What follows are the calculated density, formation energy and mean nearest-neighbour distance of 11 crystals of space group P-4m2. The method was PBE, and the program was VASP. The mean atomic mass needs no simulation. Each formula determines it.

<table>
<tr><th>crystal</th><th>density (g/cm³)</th><th>formation energy (eV/atom)</th><th>mean atomic mass (u)</th><th>mean nearest-neighbour distance (Å)</th></tr>
<tr><td>LiMg2In2Ir3</td><td>10.9</td><td>−0.3205</td><td>107.73</td><td>2.75</td></tr>
<tr><td>LiMg2In2Ni3</td><td>6.2</td><td>−0.2251</td><td>57.66</td><td>2.70</td></tr>
<tr><td>Fe3Co3Pt2</td><td>12.1</td><td>−0.0974</td><td>91.81</td><td>2.60</td></tr>
<tr><td>Ba3Hf3Al2O2</td><td>7.2</td><td>−0.7239</td><td>103.34</td><td>2.55</td></tr>
<tr><td>Zn3CdTe2S2</td><td>5.0</td><td>−0.5514</td><td>78.48</td><td>2.53</td></tr>
<tr><td>Zn2HgSn3P6</td><td>5.0</td><td>−0.1121</td><td>72.78</td><td>2.48</td></tr>
<tr><td>KNaPbN2</td><td>4.5</td><td>0.5300</td><td>59.46</td><td>2.47</td></tr>
<tr><td>InBAsP</td><td>5.0</td><td>0.1219</td><td>57.88</td><td>2.27</td></tr>
<tr><td>HfTi2WO8</td><td>6.4</td><td>−2.8218</td><td>48.84</td><td>1.98</td></tr>
<tr><td>Cu2NF</td><td>5.5</td><td>−0.1577</td><td>40.02</td><td>1.96</td></tr>
<tr><td>ZrSiO4</td><td>4.8</td><td>−2.5568</td><td>30.55</td><td>1.88</td></tr>
</table>

Of all the crystals here, LiMg2In2Ir3 has the largest mean nearest-neighbour distance, at 2.75 Å. ZrSiO4 has the smallest, at 1.88 Å. In most cases, the crystals with the higher mean atomic mass also show the larger mean nearest-neighbour distance. The tendency does not hold for Zn3CdTe2S2 and LiMg2In2Ni3. Of the two, Zn3CdTe2S2 has the higher mean atomic mass, at 78.48 u compared with 57.66 u. But its mean nearest-neighbour distance of 2.53 Å is smaller than the 2.70 Å of LiMg2In2Ni3.

With PBE, crystals usually come out slightly too large. Their densities are then slightly too low.